Each row of the table is one of 6 crystals that contain titanium, with its Poisson's ratio, density of states at the Fermi level and longitudinal speed of sound as obtained from r2SCAN calculations in the unnamed plane-wave code.

```
crystal,Poisson's ratio,DOS at the Fermi level (states/eV per atom),longitudinal speed of sound (km/s)
TiB2 (P6/mmm),0.1165,0.14,11.7
Ti3Zn (Cu3Au type),0.2917,1.07,5.9
TiN (rock salt),0.2221,0.41,10.2
TiC (rock salt),0.2050,0.13,10.3
TiInN2 (P4/mmm),0.2806,0.44,7.3
Ti3Au (Cu3Au type),0.4226,1.72,4.5
```

Without exception, the crystal in first place by longitudinal speed of sound is in last place by Poisson's ratio, and so on down the list.